All entries in the table come from r2SCAN calculations in GPAW and give the density of states near the Fermi level and surface energy of 11 films with (010) faces that contain silicon.

```
crystal         crystal structure    film  DOS within 0.2 eV of the Fermi level (states/eV per atom)  surface energy (J/m²)
Ta2WMoSi8(010)               Cmm2  12.0 Å                                                      0.397                   2.21
CoPtSi2(010)               Pmc2_1   5.9 Å                                                      0.443                   2.20
TiCoSi4(010)                 Amm2   3.5 Å                                                      0.619                   1.42
NiSi(010)                    Pmmn   8.1 Å                                                      0.279                   1.74
PdPtSi2(010)               P2_1/m   3.6 Å                                                      0.620                   1.26
VWSi4(010)                   Cmmm  11.7 Å                                                      0.536                   2.41
TiIrSi2(010)               Pmc2_1  13.9 Å                                                      0.569                   1.62
TiPdSi2(010)               P2_1/m   7.0 Å                                                      0.559                   1.42
TiSi(010)                    Cmmm  12.4 Å                                                      0.634                   1.18
WMoSi4(010)                  Cmmm  11.7 Å                                                      0.290                   2.53
NiPdSiGe(010)              Pmc2_1   5.9 Å                                                      0.491                   1.67
```

In most cases, the higher the density of states near the Fermi level, the lower the surface energy. Exceptions exist. One is VWSi4(010), whose density of states near the Fermi level of 0.536 states/eV per atom is higher than the 0.279 states/eV per atom of NiSi(010), while its surface energy of 2.41 J/m² is higher than the 1.74 J/m² of NiSi(010).